## Crystals that contain cobalt: calculated degree of spin polarisation near the Fermi level, density of states near the Fermi level and maximum atomic spin moment

For 10 crystals that contain cobalt I computed the degree of spin polarisation near the Fermi level, density of states near the Fermi level and maximum atomic spin moment with PBE. The calculations were carried out in SIESTA, and the table summarizes the results. All calculations start from structures that I relaxed previously with PBEsol. I obtained the mean atomic mass from the chemical formula alone, not from the calculations.

<table>
<tr><th>crystal</th><th>degree of spin polarisation (%)</th><th>DOS within 0.2 eV of the Fermi level (states/eV per atom)</th><th>max. spin moment of an atom (μB)</th><th>mean atomic mass (u)</th></tr>
<tr><td>Fe2CoO3 (I4/mmm)</td><td>98</td><td>0.73</td><td>3.68</td><td>36.4</td></tr>
<tr><td>Fe4Co2NiPt (Amm2)</td><td>62</td><td>0.81</td><td>2.80</td><td>74.4</td></tr>
<tr><td>Fe3CoNiPt (P4mm)</td><td>64</td><td>0.89</td><td>2.79</td><td>80.0</td></tr>
<tr><td>Fe2CoNi (P4/mmm)</td><td>74</td><td>1.15</td><td>2.77</td><td>57.3</td></tr>
<tr><td>Fe2Co (I4/mmm)</td><td>22</td><td>1.51</td><td>2.15</td><td>56.9</td></tr>
<tr><td>Co3Ag3Sb2 (P4mm)</td><td>59</td><td>0.96</td><td>1.66</td><td>93.0</td></tr>
<tr><td>InCoNi (P3m1)</td><td>49</td><td>0.97</td><td>1.13</td><td>77.5</td></tr>
<tr><td>CaCoNiP2 (I-4m2)</td><td>33</td><td>0.69</td><td>0.58</td><td>43.9</td></tr>
<tr><td>ZrCoNiSi2 (I-4m2)</td><td>11</td><td>0.64</td><td>0.46</td><td>53.0</td></tr>
<tr><td>Al3Co2Ir (P4/mmm)</td><td>27</td><td>0.38</td><td>0.18</td><td>65.2</td></tr>
</table>

The maximum atomic spin moment ranges from 0.18 μB for Al3Co2Ir to 3.68 μB for Fe2CoO3. I observe a general tendency for the maximum atomic spin moment to be larger in crystals whose degree of spin polarisation near the Fermi level is higher, with some exceptions.

This does not hold for Fe2CoNi and Fe4Co2NiPt. Although Fe2CoNi has the higher degree of spin polarisation near the Fermi level (74 % against 62 %), its maximum atomic spin moment (2.77 μB) is smaller than that of Fe4Co2NiPt (2.80 μB). I also find the opposite behaviour for InCoNi and Fe2Co, where the higher degree of spin polarisation near the Fermi level belongs to InCoNi (49 %, compared with 22 % for Fe2Co) but the maximum atomic spin moment of InCoNi, 1.13 μB, is smaller than the 2.15 μB obtained for Fe2Co. The 5 crystals that contain iron have a mean maximum atomic spin moment of 2.84 μB, compared with 0.80 μB for the remaining ones.